The table below lists mean nearest-neighbour distance and formation energy for 9 crystals of three elements. All values were calculated with PBEsol in GPAW 26.7.0.

```
crystal  structure  mean nearest-neighbour distance (Å)  formation energy (eV/atom)
NaHg2Bi    Heusler                                3.209                      -0.181
BaMgSi      P4/nmm                                3.007                      -0.423
Sb3Se2S      P-3m1                                2.883                      -0.076
Cd2TeSe     P4/nmm                                2.802                      -0.342
Ti2AlB    P6_3/mmc                                2.356                      -0.356
CuInS2       I-42d                                2.337                      -0.524
ZrTa5C6      P-3m1                                2.229                      -0.735
BiSbO4       P-4m2                                2.167                      -1.123
TaNbN2        P3m1                                1.968                      -0.891
```

NaHg2Bi has the largest mean nearest-neighbour distance in the table, at 3.209 Å. TaNbN2 has the smallest, at 1.968 Å. Crystals with a higher formation energy mostly have a larger mean nearest-neighbour distance as well. It is a tendency, not a strict rule. Compare Cd2TeSe with BaMgSi. Cd2TeSe has the higher formation energy of the two, -0.342 eV/atom against -0.423 eV/atom. Its mean nearest-neighbour distance is still smaller, 2.802 Å against 3.007 Å.